**Crystals of space group P6_3/mmc, mean nearest-neighbour distance and density**

Calculated values of the mean nearest-neighbour distance and density follow for 19 crystals of space group P6_3/mmc. The method is r2SCAN, and the program is VASP. Unlike the other columns, the mean atomic mass is fixed by the chemical formula.

<table>
<tr><th>crystal</th><th>mean nearest-neighbour distance (Å)</th><th>mean atomic mass (u)</th><th>density (g/cm³)</th></tr>
<tr><td>MgSn3</td><td>3.239</td><td>95</td><td>6.229</td></tr>
<tr><td>SnTe</td><td>3.111</td><td>123</td><td>5.065</td></tr>
<tr><td>Li2HgPb</td><td>2.895</td><td>105</td><td>7.522</td></tr>
<tr><td>ScSb</td><td>2.892</td><td>83</td><td>4.391</td></tr>
<tr><td>LiAl3</td><td>2.814</td><td>22</td><td>2.287</td></tr>
<tr><td>ZrOs2</td><td>2.708</td><td>157</td><td>15.592</td></tr>
<tr><td>AlCu3</td><td>2.564</td><td>54</td><td>7.485</td></tr>
<tr><td>MoAs</td><td>2.550</td><td>85</td><td>8.756</td></tr>
<tr><td>Li2AgP</td><td>2.516</td><td>38</td><td>4.103</td></tr>
<tr><td>TiCr2</td><td>2.513</td><td>51</td><td>6.389</td></tr>
<tr><td>KLaO2</td><td>2.460</td><td>53</td><td>3.929</td></tr>
<tr><td>Al5Co2</td><td>2.366</td><td>36</td><td>4.462</td></tr>
<tr><td>RuSi</td><td>2.332</td><td>65</td><td>6.396</td></tr>
<tr><td>HfC</td><td>2.214</td><td>95</td><td>10.752</td></tr>
<tr><td>AlMo4C3</td><td>2.211</td><td>56</td><td>7.656</td></tr>
<tr><td>Hf4Al3C6</td><td>2.146</td><td>67</td><td>9.286</td></tr>
<tr><td>YScO3</td><td>2.109</td><td>36</td><td>4.449</td></tr>
<tr><td>GaAuO2</td><td>2.023</td><td>75</td><td>10.255</td></tr>
<tr><td>Mg2ZnO3</td><td>2.007</td><td>27</td><td>4.047</td></tr>
</table>

Highest value of density: ZrOs2, 15.592 g/cm³. Lowest value: LiAl3, 2.287 g/cm³. In most cases, a crystal whose mean atomic mass is higher also has a higher density. Compare SnTe with Hf4Al3C6: the mean atomic mass is 123 u and 67 u, so SnTe has the higher mean atomic mass. The density of SnTe (5.065 g/cm³) is nevertheless lower than that of Hf4Al3C6 (9.286 g/cm³). SnTe has heavier atoms than Hf4Al3C6 and is nevertheless less dense. Its atoms take up more room, 40.376 Å³ per atom compared with 11.925 Å³, and since density is mean atomic mass over volume per atom, this is what makes SnTe the less dense crystal. Another counterexample: the mean atomic mass is higher for MgSn3 (95 u) than for AlMo4C3 (56 u), whereas the density is lower for MgSn3 (6.229 g/cm³) than for AlMo4C3 (7.656 g/cm³). Although the atoms of MgSn3 are heavier on average than those of AlMo4C3, the density of MgSn3 is lower. This follows from the volume per atom, which is 25.352 Å³ for MgSn3 and 12.114 Å³ for AlMo4C3. Since density is mean atomic mass over volume per atom, the larger volume accounts for the difference.